Transverse speed of sound, elastic constant C13 and lattice parameter a of crystals of space group P4mm that contain germanium

Below you will find 6 crystals of space group P4mm that contain germanium with their transverse speed of sound, elastic constant C13 and lattice parameter a, all of them computed with PBEsol in VASP.

```
crystal   transverse speed of sound (km/s)  C13 (GPa)   a (Å)
Mo2Si3Ge                             5.002       94.3  3.2183
W2Si3Ge                              4.183      100.7  3.2296
Ta2Si3Ge                             3.800      100.1  3.2811
CdCoNiGe                             2.463      117.7  2.8446
Pt2SiGe                              2.270      133.6  3.4682
IrRuSiGe                             2.246      193.1  2.9011
```

The elastic constant C13 ranges from 94.3 GPa for Mo2Si3Ge to 193.1 GPa for IrRuSiGe. As a rule, a higher elastic constant C13 goes with a lower transverse speed of sound in this table, with some exceptions. This does not hold for W2Si3Ge and Ta2Si3Ge. Although W2Si3Ge has a higher elastic constant C13, 100.7 GPa against 100.1 GPa, its transverse speed of sound of 4.183 km/s is higher than the 3.800 km/s of Ta2Si3Ge.